### Crystals of four elements and their volume per atom and formation energy

Here are 13 crystals of four elements. The columns show volume per atom and formation energy. These are calculated values. The method is r2SCAN, and the program is VASP. The mean atomic mass is known from the formula alone. The calculations do not produce it.

<table>
<tr><th>crystal</th><th>volume per atom (Å³)</th><th>formation energy (eV/atom)</th><th>mean atomic mass (u)</th></tr>
<tr><td>Sc2AlInO6 (R3)</td><td>11.07</td><td>−3.192</td><td>32.8</td></tr>
<tr><td>SrTi2PbO6 (I-42m)</td><td>12.05</td><td>−3.033</td><td>48.7</td></tr>
<tr><td>ZrTaPb2O6 (P4/mmm)</td><td>13.91</td><td>−2.476</td><td>78.3</td></tr>
<tr><td>ScAl2InN4 (Pm)</td><td>12.46</td><td>−1.285</td><td>33.7</td></tr>
<tr><td>TaNbW2S8 (Pm)</td><td>18.59</td><td>−0.774</td><td>74.8</td></tr>
<tr><td>HfNbSiC (R3m)</td><td>14.79</td><td>−0.615</td><td>77.9</td></tr>
<tr><td>In4Cu4Se7S (Imm2)</td><td>24.14</td><td>−0.567</td><td>81.1</td></tr>
<tr><td>Al3CoNiCu (Amm2)</td><td>11.92</td><td>−0.495</td><td>43.7</td></tr>
<tr><td>CoIrAsP (Pmm2)</td><td>14.26</td><td>−0.236</td><td>89.3</td></tr>
<tr><td>CoNi3Si2Ge2 (Pmm2)</td><td>12.02</td><td>−0.235</td><td>54.6</td></tr>
<tr><td>HgGeSnO (R3m)</td><td>23.99</td><td>−0.212</td><td>102.0</td></tr>
<tr><td>TiNbW2Si4 (Pmm2)</td><td>14.92</td><td>−0.191</td><td>77.6</td></tr>
<tr><td>AlGa3Sb3N (Pmm2)</td><td>23.19</td><td>−0.077</td><td>76.9</td></tr>
</table>

Compare the volume per atom with the mean atomic mass. Crystals with a larger volume per atom mostly have a higher mean atomic mass too. This is a tendency, not a rule. Not every pair fits. TaNbW2S8 has the larger volume per atom, 18.59 Å³ compared with 13.91 Å³ for ZrTaPb2O6. Its mean atomic mass, 74.8 u, is lower than the 78.3 u of ZrTaPb2O6. Among these crystals, In4Cu4Se7S has the largest volume per atom. Sc2AlInO6 has the smallest one.